Effective electron mass and elastic constant C12 of crystals that contain titanium, computed values

The table below lists the effective electron mass and elastic constant C12 of 10 crystals that contain titanium, all calculated with PBE in the unnamed code.

```
crystal            structure  electron mass (mₑ)  C12 (GPa)
ZrHfTiGeO8               I-4                2.39        171
Lu4Ti3O12                R-3                1.46        158
TiO2                  P3_121                1.19         52
ZrTi2Pb3O9              P4mm                0.99         77
TiSn3S8                 R-3m                0.64         21
Ca2ZrTiO6             P4/mmm                0.62        131
SrTiO3      cubic perovskite                0.58         99
TiSnPb2O6               P4mm                0.54         65
TiSnPb2O6             P4/mmm                0.30        102
HfTiPb2O6             P4/mmm                0.28        119
```

The elastic constant C12 is highest for ZrHfTiGeO8, at 171 GPa, and lowest for TiSn3S8, at 21 GPa. Within this set, knowing the elastic constant C12 of a crystal says little about its effective electron mass. The 3 crystals that contain tin have a mean elastic constant C12 of 63 GPa, while the remaining ones average 115 GPa.

It should be kept in mind that calculations like these leave open whether all of the crystals can be made, as some exist only on paper.